Films that contain selenium, calculated band gap, ionisation energy and electron affinity

Values of band gap, ionisation energy and electron affinity are given for 12 films that contain selenium. All were obtained from RPBE calculations performed with GPAW. The structures used here had been relaxed previously with a separate method, PBE.

```
crystal,crystal structure,film,band gap (eV),ionisation energy (eV),electron affinity (eV)
Zn2SeS(11-20),P3m1,5.9 Å,2.5,5.99,3.4
ZnBeSe2(11-20),P3m1,7.7 Å,2.8,5.84,3.0
ZrSnSe4(110),Imma,10.9 Å,0.6,5.67,5.1
HgCdSe2(11-20),P3m1,8.8 Å,1.2,5.59,4.4
ZnCdSe2(11-20),R3m,16.8 Å,1.3,5.58,4.3
HgSe(110),zinc blende,8.9 Å,0.7,5.25,4.5
Ge3TeSeS(010),Cm,8.0 Å,1.0,4.88,3.9
Pb2SeS(11-20),R-3m,8.6 Å,1.4,4.65,3.3
InCuSeS(11-20),R3m,6.0 Å,0.4,4.62,4.2
Pb2TeSe(11-20),R-3m,9.0 Å,1.1,4.52,3.4
Ge2Sn2Te3Se(010),Cm,10.8 Å,0.7,4.45,3.8
Cs3Na6B3Se2O7(100),–,"9 Å, Se at the surface",1.7,3.18,1.5
```

In general, the electron affinity is smaller where the band gap is larger. Contrary to this tendency, the electron affinity of HgCdSe2(11-20) (4.4 eV) is larger than that of Ge2Sn2Te3Se(010) (3.8 eV), even though the band gap of HgCdSe2(11-20) (1.2 eV) is larger than that of Ge2Sn2Te3Se(010) (0.7 eV). In addition, HgSe(110) has a larger band gap than InCuSeS(11-20) (0.7 eV and 0.4 eV, respectively) but a larger electron affinity (4.5 eV and 4.2 eV, respectively), which constitutes a further exception. ZrSnSe4(110) has the largest electron affinity in the table, 5.1 eV. The smallest value, 1.5 eV, belongs to Cs3Na6B3Se2O7(100).